We calculated the mean nearest-neighbour distance and density of 15 crystals that contain hafnium with PET-OMAD-S+D3(BJ) as implemented in UPET, and the values are collected in the table.

| crystal | mean nearest-neighbour distance (Å) | density (g/cm³) |
|---|---|---|
| HfSiSe (P4/nmm) | 2.633 | 9.31 |
| HfNCl (R-3m) | 2.292 | 7.86 |
| Ba2HfPbO6 (P4/mmm) | 2.245 | 8.53 |
| HfBr2F2 (Cmmm) | 2.221 | 4.63 |
| ZrHfO4 (Pmmn) | 2.060 | 8.58 |
| Sr2HfTiO6 (Amm2) | 2.059 | 6.52 |
| HfSn3O8 (Cmmm) | 2.055 | 7.59 |
| ZrHfO4 (Pca2_1) | 2.054 | 8.49 |
| ZrHfO4 (Pc) | 2.053 | 8.49 |
| ZrHfGe2O8 (Pmmm) | 1.955 | 6.84 |
| HfTi3O8 (P2) | 1.881 | 5.98 |
| HfGePbO6 (P2) | 1.833 | 4.78 |
| HfSiO4 (I4_1md) | 1.801 | 7.50 |
| HfSiO4 (F-43m) | 1.673 | 3.28 |
| HfSi4GeO12 (C2) | 1.647 | 3.83 |

- The density was highest for HfSiSe (9.31 g/cm³) and lowest for HfSiO4 (F-43m) (3.28 g/cm³).
- Crystals with a higher density generally had a larger mean nearest-neighbour distance, although the trend was not strict.
- The trend was broken by ZrHfO4 (Pc) and HfBr2F2: although the density was higher for ZrHfO4 (Pc) (8.49 g/cm³) than for HfBr2F2 (4.63 g/cm³), the mean nearest-neighbour distance of ZrHfO4 (Pc) was smaller, at 2.053 Å against 2.221 Å.
- ZrHfO4 (Pmmn) and HfNCl were also an exception: ZrHfO4 (Pmmn) had the higher density (8.58 g/cm³ against 7.86 g/cm³), yet its mean nearest-neighbour distance was smaller than that of HfNCl (2.060 Å against 2.292 Å).